The following table holds calculated values of the density and mean nearest-neighbour distance for 12 crystals that contain phosphorus. The calculations were done with r2SCAN in GPAW 26.7.0. The mean atomic mass is listed for reference. It follows from the formula and is not a result of the calculations.

```
crystal,structure,density (g/cm³),mean nearest-neighbour distance (Å),mean atomic mass (u)
Ga4As3P,P-4m2,4.98,2.431,66.83
B3PN2,P3m1,3.29,1.623,15.24
AlIn3SbP3,Amm2,4.60,2.497,73.27
B2PN,P-4m2,3.17,1.737,16.65
Al3PN2,Imm2,2.95,1.975,23.32
In2AsP,P-4m2,5.17,2.584,83.88
BaZrPI,R3m,5.41,2.885,96.61
LaNi2P2,I4/mmm,6.82,2.456,63.65
AlGaPN,R3m,3.83,2.080,35.42
AlIn5P6,Pmm2,4.41,2.490,65.58
SrZn2P2,P-3m1,4.55,2.570,56.07
SiP2C,Pmn2_1,2.84,1.902,25.51
```

The mean nearest-neighbour distance is largest for BaZrPI (2.885 Å) and smallest for B3PN2 (1.623 Å). A tendency can be seen for the mean nearest-neighbour distance to be larger where the mean atomic mass is higher. An exception is seen with Ga4As3P and SrZn2P2: Ga4As3P has the higher mean atomic mass (66.83 u against 56.07 u), yet its mean nearest-neighbour distance (2.431 Å) is smaller than that of SrZn2P2 (2.570 Å).